# Calculated values: maximum atomic spin moments of crystals of space group P2/m

Calculations with LDA in CP2K supplied the maximum atomic spin moments of the 8 crystals of space group P2/m shown in the table. The calculations start from structures that had already been relaxed with PBE+D3(BJ). Mean atomic masses in the table follow from the formulas and are not outputs of the calculations.

```
crystal   max. spin moment of an atom (μB)  mean atomic mass (u)
LaVS4                                  1.9                  53.0
Mg3CuCl8                               0.5                  35.0
VSnSe4                                 0.9                  80.9
VSnTe4                                 0.0                 113.3
LaVSe4                                 1.7                  84.3
VCrS4                                  0.0                  38.5
VGaTe4                                 0.0                 105.2
LaVTe4                                 1.8                 116.7
```

In these crystals, the maximum atomic spin moment and the mean atomic mass do not appear to be related in any clear way. The maximum atomic spin moment follows no steady trend down the group in the series LaVS4 1.9 μB, LaVSe4 1.7 μB, LaVTe4 1.8 μB.